The table below lists the calculated ionisation energy, surface energy, electron affinity and band gap of 16 films that contain arsenic. All values were obtained with PBEsol in VASP 6.6.1.

| crystal | crystal structure | film | ionisation energy (eV) | surface energy (J/m²) | electron affinity (eV) | band gap (eV) |
|---|---|---|---|---|---|---|
| In2AsP(110) | I-42d | 6.3 Å | 5.1 | 0.7 | 4.616 | 0.44 |
| AlGa2Sb2As(010) | Imm2 | 4.2 Å | 4.9 | 0.5 | 3.901 | 1.04 |
| CdGeAs2(110) | I-42d | 6.3 Å | 5.1 | 0.6 | 4.773 | 0.32 |
| CuAsS(010) | Pnma | 5.6 Å | 4.9 | 0.5 | 4.063 | 0.89 |
| Al2AsP(100) | Pmn2_1 | 5.9 Å | 5.6 | 0.9 | 4.540 | 1.08 |
| Al5As2P3(11-20) | R3m | 3.9 Å | 5.9 | 0.7 | 3.833 | 2.04 |
| Al3In2AsP4(100) | Imm2 | 6.0 Å | 5.4 | 0.9 | 4.955 | 0.49 |
| AlGa2SbAs2(11-20) | P3m1 | 8.3 Å | 4.9 | 0.6 | 4.131 | 0.78 |
| Al5SbAs4(11-20) | R3m | 4.1 Å | 5.5 | 0.6 | 3.804 | 1.74 |
| GaAlAs2(11-20) | R3m | 16.0 Å | 5.1 | 0.8 | 4.283 | 0.85 |
| ZnAlAsSe(11-20) | R3m | 4.0 Å | 5.8 | 0.5 | 3.348 | 2.41 |
| AlIn4As3P2(100) | C2 | 18.7 Å | 4.4 | 0.9 | 3.529 | 0.92 |
| GaIn4As4P(010) | Imm2 | 4.2 Å | 5.0 | 0.5 | 4.138 | 0.89 |
| Ga3InSb2AsP(010) | Cm | 4.2 Å | 5.1 | 0.5 | 3.780 | 1.29 |
| InAs(110) | zinc blende | 19.4 Å | 4.8 | 0.6 | 4.504 | 0.34 |
| GaInAs2(11-20) | P3m1 | 4.1 Å | 5.4 | 0.4 | 3.751 | 1.68 |

The values of the band gap span from 0.32 eV, found for CdGeAs2(110), to 2.41 eV, found for ZnAlAsSe(11-20). There is a broad tendency for the band gap to be smaller in crystals whose electron affinity is larger. An exception is Al2AsP(100): its electron affinity is larger than that of AlGa2SbAs2(11-20) (4.540 eV against 4.131 eV), yet its band gap is larger (1.08 eV against 0.78 eV).